## Worked example: the maximum zone-centre phonon frequency without LO shift, volume per atom, Debye temperature and shear modulus of crystals of three elements

In this example we consider 14 crystals of three elements. For each of them the maximum zone-centre phonon frequency without LO shift, volume per atom, Debye temperature and shear modulus were calculated at the PET-OMat-S level using UPET, and the results are collected in the following table.

<table>
<tr><th>crystal</th><th>structure</th><th>max. phonon at Γ, no LO shift (cm⁻¹)</th><th>volume per atom (Å³)</th><th>elastic Debye temperature (K)</th><th>shear modulus (GPa)</th></tr>
<tr><td>Si3Sn4Pb</td><td>Pmm2</td><td>351.9</td><td>30.58</td><td>210.8</td><td>20.4</td></tr>
<tr><td>TiAlAg6</td><td>Pmm2</td><td>200.4</td><td>17.19</td><td>228.1</td><td>26.8</td></tr>
<tr><td>YPdBi</td><td>half-Heusler</td><td>150.9</td><td>25.45</td><td>236.4</td><td>38.7</td></tr>
<tr><td>Pd4Si3Ge</td><td>P2_1</td><td>350.9</td><td>15.45</td><td>328.2</td><td>46.7</td></tr>
<tr><td>FeCo2Ni2</td><td>I4/mmm</td><td>276.2</td><td>11.01</td><td>410.9</td><td>65.8</td></tr>
<tr><td>HfAlC2</td><td>P-6m2</td><td>664.7</td><td>13.38</td><td>429.1</td><td>66.4</td></tr>
<tr><td>La2V2O7</td><td>Fd-3m</td><td>671.2</td><td>12.94</td><td>483.9</td><td>66.5</td></tr>
<tr><td>Mn2Co2N</td><td>P4/mmm</td><td>726.5</td><td>10.66</td><td>457.6</td><td>69.2</td></tr>
<tr><td>TaVO4</td><td>Pnc2</td><td>841.3</td><td>11.40</td><td>496.8</td><td>80.9</td></tr>
<tr><td>TaNbAs2</td><td>Imm2</td><td>270.9</td><td>17.75</td><td>384.0</td><td>90.5</td></tr>
<tr><td>MnSiO4</td><td>Cmmm</td><td>811.7</td><td>8.83</td><td>829.5</td><td>123.1</td></tr>
<tr><td>Zr3HfN4</td><td>R-3m</td><td>511.2</td><td>12.02</td><td>558.7</td><td>131.0</td></tr>
<tr><td>Ta2VN3</td><td>P-6</td><td>658.7</td><td>10.84</td><td>536.6</td><td>149.4</td></tr>
<tr><td>VMo3N4</td><td>P-3m1</td><td>600.1</td><td>9.76</td><td>780.0</td><td>213.8</td></tr>
</table>

Broadly speaking, the Debye temperature increases with the shear modulus in this set, so that a higher shear modulus generally means a higher Debye temperature. The trend does not hold for TaNbAs2 and La2V2O7. Although the shear modulus of TaNbAs2 is higher (90.5 GPa compared with 66.5 GPa), its Debye temperature of 384.0 K is lower than the 483.9 K of La2V2O7. The Debye temperature ranges from 210.8 K for Si3Sn4Pb to 829.5 K for MnSiO4. If we separate the 3 crystals that contain oxygen from the rest, we find an average Debye temperature of 603.4 K for this group and 414.6 K for the remaining crystals.